## Computed elastic constant C13, Debye temperature and longitudinal speed of sound for crystals that contain mercury

The table below lists the elastic constant C13, Debye temperature and longitudinal speed of sound of 17 crystals that contain mercury, all calculated with PBEsol in the unnamed plane-wave code.

<table>
<tr><th>crystal</th><th>structure</th><th>C13 (GPa)</th><th>elastic Debye temperature (K)</th><th>longitudinal speed of sound (km/s)</th></tr>
<tr><td>HgCdSe2</td><td>P3m1</td><td>37</td><td>158</td><td>3.20</td></tr>
<tr><td>Ag2HgGeSe4</td><td>I-42m</td><td>51</td><td>171</td><td>3.42</td></tr>
<tr><td>ZnHgS2</td><td>P6_3mc</td><td>48</td><td>226</td><td>3.94</td></tr>
<tr><td>Hg5Te4Se</td><td>R3m</td><td>29</td><td>137</td><td>2.79</td></tr>
<tr><td>Hg2SeS</td><td>P3m1</td><td>40</td><td>154</td><td>3.09</td></tr>
<tr><td>Hg2SnS3</td><td>P-3m1</td><td>60</td><td>200</td><td>3.59</td></tr>
<tr><td>Hg4Te3Se</td><td>P-4m2</td><td>39</td><td>138</td><td>2.81</td></tr>
<tr><td>Hg4TeSe3</td><td>P3m1</td><td>34</td><td>139</td><td>2.87</td></tr>
<tr><td>MgHgTe2</td><td>R3m</td><td>26</td><td>151</td><td>3.07</td></tr>
<tr><td>HgCdTe2</td><td>R3m</td><td>28</td><td>147</td><td>2.96</td></tr>
<tr><td>Hg5TeSeS3</td><td>R3m</td><td>38</td><td>149</td><td>3.03</td></tr>
<tr><td>Cd2Hg2Te3Se</td><td>P3m1</td><td>29</td><td>145</td><td>2.97</td></tr>
<tr><td>CdHg4S5</td><td>I-4m2</td><td>55</td><td>173</td><td>3.40</td></tr>
<tr><td>Hg6Te3Se2S</td><td>P3m1</td><td>32</td><td>138</td><td>2.83</td></tr>
<tr><td>MgCdHgSe3</td><td>P3m1</td><td>35</td><td>178</td><td>3.48</td></tr>
<tr><td>Ag2HgSiTe4</td><td>I-42m</td><td>43</td><td>161</td><td>3.23</td></tr>
<tr><td>Hg2SeS</td><td>I-42d</td><td>50</td><td>155</td><td>3.10</td></tr>
</table>

Of all the crystals in the table, Hg2SnS3 shows the highest elastic constant C13 (60 GPa) and MgHgTe2 the lowest (26 GPa). In general, a higher elastic constant C13 goes along with a higher Debye temperature in this set. The tendency does not hold for every pair. Hg4Te3Se has the higher elastic constant C13 (39 GPa against 26 GPa for MgHgTe2), yet its Debye temperature of 138 K is lower than that of MgHgTe2, at 151 K. The comparison of Hg2SeS (I-42d) with MgCdHgSe3 yields an exception too, because the elastic constant C13 of Hg2SeS (I-42d) is higher (50 GPa against 35 GPa) and yet its Debye temperature is lower, 155 K as opposed to 178 K for MgCdHgSe3.

Some of the crystals considered here exist only on paper, and calculations of this kind cannot tell whether all of them can be made.